Below are 7 crystals that contain titanium. The columns give their formation energies. These values come from revPBE calculations in VASP 6.6.1. The mean atomic mass does not come from the calculations. The formula fixes it.

| crystal | structure | formation energy (eV/atom) | mean atomic mass (u) |
|---|---|---|---|
| Ti3InC | Pm-3m | -0.5638 | 54.09 |
| Sr2TiGeO6 | Fm-3m | -2.5226 | 39.17 |
| TiCo2Mo | Heusler | -0.0837 | 65.42 |
| TiRuP | P-62m | -0.9920 | 59.97 |
| TiAlWC | P-6m2 | -0.4604 | 67.67 |
| TiAl2W3C2 | P3m1 | -0.2469 | 84.67 |
| TiNbAl4Ru2 | P-4m2 | -0.4386 | 56.36 |

The highest formation energy belongs to TiCo2Mo, with -0.0837 eV/atom. The lowest belongs to Sr2TiGeO6, with -2.5226 eV/atom. The formation energy mostly grows with the mean atomic mass. A few crystals may break this pattern. TiRuP and Ti3InC go against this tendency. TiRuP has the higher mean atomic mass, 59.97 u against 54.09 u. Yet its formation energy is lower, -0.9920 eV/atom against -0.5638 eV/atom.